The table lists the mean nearest-neighbour distance and formation energy of 15 crystals of space group Cm. We calculate all values with PET-OMat-S in UPET.

| crystal | mean nearest-neighbour distance (Å) | formation energy (eV/atom) |
|---|---|---|
| Hf2Ti2NbN5 | 2.1615 | −1.63 |
| Sc3AlGaN5 | 2.1316 | −1.38 |
| Zr2Hf3C4N | 2.3063 | −1.18 |
| Mg6Te5S | 2.6997 | −0.95 |
| Nb3WC2 | 2.1665 | −0.41 |
| FeCoB | 2.1169 | −0.29 |
| PtTeS | 2.5212 | −0.23 |
| Ta4Co6CuRu | 2.5011 | −0.16 |
| Ga5In2Sb5As2 | 2.6282 | −0.15 |
| Fe3CoPd3 | 2.5696 | 0.00 |
| Si11Ge | 2.3681 | 0.01 |
| SnPb | 2.9340 | 0.16 |
| HfSi4Ge5 | 2.4375 | 0.17 |
| Si5Ge2C3 | 2.0154 | 0.17 |
| SiSnC8 | 1.6515 | 0.73 |

Sorting the crystals by mean nearest-neighbour distance does not bring the formation energy into any clear order. At 0.73 eV/atom, the formation energy of SiSnC8 is the highest formation energy in the table. The lowest formation energy belongs to Hf2Ti2NbN5, with −1.63 eV/atom.